The table below gives the distance to the site's neighbours and density of states near the Fermi level of 12 point defects in crystals that contain sulfur, calculated with PBEsol in Quantum ESPRESSO.

```json
[
  {"crystal": "NiS", "crystal structure": "NiAs type", "defect": "16.7% Cr", "mean distance to neighbours (Å)": 2.43, "DOS within 0.4 eV of the Fermi level (states/eV per atom)": 0.732},
  {"crystal": "NbSeS", "crystal structure": "–", "defect": "8.33% Br, sheet", "mean distance to neighbours (Å)": 2.68, "DOS within 0.4 eV of the Fermi level (states/eV per atom)": 0.611},
  {"crystal": "Ti5S8", "crystal structure": "C2/m", "defect": "Cl-doped, cell of 26 atoms", "mean distance to neighbours (Å)": 2.56, "DOS within 0.4 eV of the Fermi level (states/eV per atom)": 0.565},
  {"crystal": "Co2NiS4", "crystal structure": "spinel", "defect": "Cu-doped, cell of 28 atoms", "mean distance to neighbours (Å)": 2.20, "DOS within 0.4 eV of the Fermi level (states/eV per atom)": 0.507},
  {"crystal": "BaNiS2", "crystal structure": "P4/nmm", "defect": "25% Al", "mean distance to neighbours (Å)": 2.35, "DOS within 0.4 eV of the Fermi level (states/eV per atom)": 0.468},
  {"crystal": "NbMoS4", "crystal structure": "–", "defect": "25% Al, sheet", "mean distance to neighbours (Å)": 2.52, "DOS within 0.4 eV of the Fermi level (states/eV per atom)": 0.441},
  {"crystal": "MoSnS4", "crystal structure": "–", "defect": "25% Ta, sheet", "mean distance to neighbours (Å)": 2.46, "DOS within 0.4 eV of the Fermi level (states/eV per atom)": 0.397},
  {"crystal": "Sc2ZrAs2S2", "crystal structure": "Pmmm", "defect": "N-doped, cell of 28 atoms", "mean distance to neighbours (Å)": 2.42, "DOS within 0.4 eV of the Fermi level (states/eV per atom)": 0.363},
  {"crystal": "Ti4BS2N", "crystal structure": "P-3m1", "defect": "As-doped, cell of 32 atoms", "mean distance to neighbours (Å)": 2.39, "DOS within 0.4 eV of the Fermi level (states/eV per atom)": 0.358},
  {"crystal": "Cu2SeS", "crystal structure": "P3m1", "defect": "16.7% Sb", "mean distance to neighbours (Å)": 2.53, "DOS within 0.4 eV of the Fermi level (states/eV per atom)": 0.328},
  {"crystal": "Zr2CS", "crystal structure": "P6_3/mmc", "defect": "Se-doped, cell of 32 atoms", "mean distance to neighbours (Å)": 2.70, "DOS within 0.4 eV of the Fermi level (states/eV per atom)": 0.225},
  {"crystal": "TiS2", "crystal structure": "–", "defect": "8.33% Al, sheet", "mean distance to neighbours (Å)": 2.40, "DOS within 0.4 eV of the Fermi level (states/eV per atom)": 0.147}
]
```

At 0.732 states/eV per atom, the density of states near the Fermi level of NiS with 16.7% Cr exceeds that of every other entry, and at 0.147 states/eV per atom, the density of states near the Fermi level of TiS2 with 8.33% Al is below all the rest. The density of states near the Fermi level and the distance to the site's neighbours do not appear to be related in any consistent way here. Among the crystals that contain nickel, 3 in all, the mean density of states near the Fermi level comes to 0.569 states/eV per atom, whereas the other entries give a mean of 0.382 states/eV per atom.